# Calculated volume per atom, elastic constant C13, shear modulus and Debye temperature of crystals of space group I4/mmm

Below are 9 crystals of space group I4/mmm. Their volume per atom, elastic constant C13, shear modulus and Debye temperature were calculated with MACE-MPA-0. The program was MACE.

```
crystal   volume per atom (Å³)  C13 (GPa)  shear modulus (GPa)  elastic Debye temperature (K)
ZnSn4Te5                 31.15       15.9                18.78                          182.3
Y2InSn5                  26.12       48.3                19.82                          189.1
In4Ag3                   22.84       40.3                 5.77                          100.5
Ta3NbRu4                 16.18      142.9                67.24                          297.4
NbAl5Pt2                 15.20      109.2                66.89                          377.7
Sr2WO4                   14.85       76.9                53.20                          379.9
Zr3Hf2N5                 12.01      146.5               126.39                          524.0
HfTa2C3                  11.57      155.7               231.01                          596.4
Mn5Fe3                   10.78      118.0                91.05                          489.5
```

The volume per atom and the Debye temperature tend to move in opposite directions. There may be exceptions. Not every pair follows the trend. For ZnSn4Te5, the volume per atom is 31.15 Å³ and the Debye temperature is 182.3 K. For In4Ag3, they are 22.84 Å³ and 100.5 K. So ZnSn4Te5 has the larger volume per atom but the higher Debye temperature. No crystal in the table has a volume per atom above that of ZnSn4Te5, which is 31.15 Å³. No crystal has one below that of Mn5Fe3, which is 10.78 Å³.